UPET 0.3.1 calculations with PET-OMat-S+D3(BJ) supplied the elastic constant C11 and elastic constant C13 of the 15 crystals of space group P-3m1 that contain sulfur tabulated below.

| crystal | C11 (GPa) | C13 (GPa) |
|---|---|---|
| Hf5Se2S8 | 133.93 | 12 |
| ZrSn4S10 | 135.75 | 14 |
| ZrHfS4 | 131.34 | 10 |
| Bi3Te2S | 65.11 | 30 |
| Sc2SeS2 | 60.80 | 12 |
| Hf2Se3S | 121.70 | 9 |
| Lu2SeS2 | 55.91 | 17 |
| MoSeS | 189.27 | 14 |
| GaInS2 | 90.44 | 12 |
| Sb2S3 | 75.01 | 25 |
| ZrSeS | 116.12 | 13 |
| ZrPt3S8 | 139.06 | 29 |
| In2SeS | 71.39 | 16 |
| Hf2P2S | 62.01 | 75 |
| TiSn2S6 | 133.54 | 13 |

Of the crystals listed, MoSeS has the highest elastic constant C11, 189.27 GPa, and Lu2SeS2 the lowest, 55.91 GPa. The elastic constant C13 gives little guide to the elastic constant C11 here.